Results for point defects in crystals that contain nitrogen: distance to the site's neighbours, change in volume per atom and substitution energy

We computed distance to the site's neighbours, change in volume per atom and substitution energy with PET-OMat-S+D3(BJ) in UPET 0.3.1 for 15 point defects in crystals that contain nitrogen, and the table gives the results.

```
crystal,crystal structure,defect,mean distance to neighbours (Å),change in volume (%),substitution energy (eV)
Si3Ge3N8,Imm2,"Sb-doped, cell of 28 atoms",2.0632,4.015,4.71
AlN,P6_3/mmc,"In-doped, cell of 32 atoms",2.1316,3.599,4.35
InAlN2,P3m1,"Hg-doped, cell of 36 atoms",2.3265,2.910,5.23
ZrZnN2,P3m1,"Si-doped, cell of 36 atoms",2.4778,2.734,4.08
Y2Sc3GaN6,P3m1,"Ba-doped, cell of 48 atoms",2.5511,2.031,6.26
MgGa2GeN4,I-4,"Sc-doped, cell of 40 atoms",2.0536,1.248,-1.80
CaLi3MnN3,R-3,"Sb-doped, cell of 32 atoms",2.5053,0.908,3.72
Zn2GeSnN4,Pc,"Ga-doped, cell of 32 atoms",1.9423,0.346,0.64
GaN,zinc blende,"V-doped, cell of 32 atoms",1.9469,0.314,0.63
ScAlIn2N4,P-42m,"Si-doped, cell of 32 atoms",1.7873,-1.086,0.07
ScAlN2,Cm,"Ti-doped, cell of 24 atoms",1.9422,-1.257,0.54
YSc2InN4,Pmmm,"Ga-doped, cell of 32 atoms",2.2240,-1.510,-0.40
Ge3N4,Fd-3m,"Si-doped, cell of 28 atoms",1.8084,-1.567,-1.80
InN,wurtzite,"P-doped, cell of 48 atoms",1.7071,-1.859,-0.46
SiGe5N8,Pm,"B-doped, cell of 28 atoms",1.6077,-3.966,0.11
```

If you compare crystals two at a time, the one with the larger change in volume per atom mostly also has the higher substitution energy. Look at Sc-doped MgGa2GeN4 and Ti-doped ScAlN2 to see that the rule is not strict: Sc-doped MgGa2GeN4 has a larger change in volume per atom (1.248 % against -1.257 %), but a lower substitution energy (-1.80 eV against 0.54 eV). Defect energies here are for neutral defects, with atoms taken from or given to the pure elements.